All values below come from PBEsol calculations in the unnamed code and give the elastic constant C13 and mean nearest-neighbour distance of 7 crystals of space group P-6.

| crystal | C13 (GPa) | mean nearest-neighbour distance (Å) |
|---|---|---|
| Ge3Sn3N8 | 38 | 1.90 |
| HfTaVN3 | 125 | 2.09 |
| TiTaVN3 | 131 | 2.00 |
| ZrTaVN3 | 135 | 2.09 |
| Ta2NbN3 | 165 | 2.07 |
| TaVMoP3 | 168 | 2.42 |
| Pt6SiGe2 | 196 | 2.46 |

A larger mean nearest-neighbour distance mostly goes with a higher elastic constant C13. Compare HfTaVN3 with Ta2NbN3: the mean nearest-neighbour distance of HfTaVN3 is larger at 2.09 Å (against 2.07 Å), but its elastic constant C13 of 125 GPa is lower than the 165 GPa of Ta2NbN3. Going down the group, the elastic constant C13 does not change in one direction: TiTaVN3 131 GPa, ZrTaVN3 135 GPa, HfTaVN3 125 GPa. Of all entries, Ge3Sn3N8 shows the lowest elastic constant C13, 38 GPa, and Pt6SiGe2 the highest elastic constant C13, 196 GPa.